We report calculated density and volume per atom for 17 crystals that contain lead. Calculations used optB86b-vdW in VASP. The mean atomic mass is not a calculated quantity. It follows directly from the chemical formula.

| crystal | structure | mean atomic mass (u) | density (g/cm³) | volume per atom (Å³) |
|---|---|---|---|---|
| SnPb3O | Pm-3m | 151.26 | 9.9 | 25.414 |
| Pb4TeSe3 | Pm-3m | 149.16 | 8.1 | 30.545 |
| GePb | zinc blende | 139.91 | 7.0 | 32.971 |
| Sn4PbTe5 | I4/mmm | 132.00 | 6.7 | 32.592 |
| PbBr2 | Cmce | 122.34 | 5.7 | 35.635 |
| SnPbAs2 | R3m | 118.94 | 5.8 | 33.906 |
| SiPb | NiAs type | 117.64 | 7.8 | 25.110 |
| Zn2Pb | P6_3/mmc | 112.65 | 9.2 | 20.237 |
| PbO | Pmn2_1 | 111.60 | 9.9 | 18.791 |
| SnPbSeS | Pmm2 | 109.24 | 6.6 | 27.348 |
| Sn4PbSe5 | I4/mmm | 107.69 | 6.5 | 27.472 |
| Sn2PbSe2S | P-3m1 | 105.77 | 6.5 | 26.832 |
| Ge7Pb3C2 | Cm | 96.17 | 6.8 | 23.359 |
| Sn4PbS5 | I4/mmm | 84.23 | 5.7 | 24.723 |
| PbO2 | rutile | 79.73 | 9.1 | 14.629 |
| PbZrO3 | P4mm | 69.28 | 7.9 | 14.620 |
| Al7Pb | P4/mmm | 49.51 | 4.3 | 18.923 |

A larger volume per atom is mostly accompanied by a higher mean atomic mass. Compared with SnPb3O, SnPbAs2 has a larger volume per atom (33.906 Å³ against 25.414 Å³), while its mean atomic mass is lower (118.94 u against 151.26 u). A second exception is Sn4PbSe5 against SiPb: the volume per atom of Sn4PbSe5 is larger (27.472 Å³ against 25.110 Å³), yet its mean atomic mass is lower (107.69 u against 117.64 u). Crystals that contain oxygen (4 in total) show a mean volume per atom of 18.364 Å³, compared with 27.666 Å³ for the others. Moving down the group, the volume per atom grows without interruption (Sn4PbS5 24.723 Å³, Sn4PbSe5 27.472 Å³, Sn4PbTe5 32.592 Å³).